This data set lists the mean nearest-neighbour distance, maximum zone-centre phonon frequency without LO shift, minimum optical phonon frequency and band gap of 9 crystals that contain gallium, all calculated with PBEsol in the unnamed plane-wave code.

| crystal | structure | mean nearest-neighbour distance (Å) | max. phonon at Γ, no LO shift (cm⁻¹) | min. optical phonon at Γ (cm⁻¹) | band gap (eV) |
|---|---|---|---|---|---|
| GaIn3N4 | P3m1 | 2.0721 | 649.30 | 64 | 0.000 |
| Ba2NbGaO6 | P4/mmm | 2.1342 | 689.45 | -59 | 0.638 |
| GaAlP2 | P3m1 | 2.3594 | 459.01 | 53 | 1.473 |
| GaIn3P4 | P3m1 | 2.4715 | 356.11 | 45 | 0.465 |
| Ga2In5Sb7 | R3m | 2.7483 | 201.05 | 20 | 0.000 |
| GaIn3As4 | P3m1 | 2.5650 | 243.79 | 35 | 0.000 |
| ScZnGaO4 | R3m | 1.9618 | 647.23 | 101 | 2.369 |
| GaIn6P7 | R3 | 2.4775 | 346.74 | 69 | 0.699 |
| Sc2AlGaN4 | I-4 | 1.9615 | 639.86 | 221 | 2.713 |

As a general tendency, the minimum optical phonon frequency is higher where the band gap is larger. Ba2NbGaO6 and GaIn3N4 go against this tendency. The band gap of Ba2NbGaO6 (0.638 eV) is larger than that of GaIn3N4 (0.000 eV), yet its minimum optical phonon frequency (-59 cm⁻¹) is lower than the minimum optical phonon frequency of GaIn3N4 (64 cm⁻¹). Along GaIn3N4 0.000 eV, GaIn3P4 0.465 eV, GaIn3As4 0.000 eV, where one element is exchanged for the one below it in the same group, the band gap changes direction along the way. The 5 crystals that contain indium have a mean band gap of 0.233 eV, and the others one of 1.798 eV. A few of the phonon frequencies below carry a negative sign. This means they are imaginary, so the structure in question is not stable as it stands. The calculations say nothing about whether all of these crystals can be made, and a few of them exist only on paper.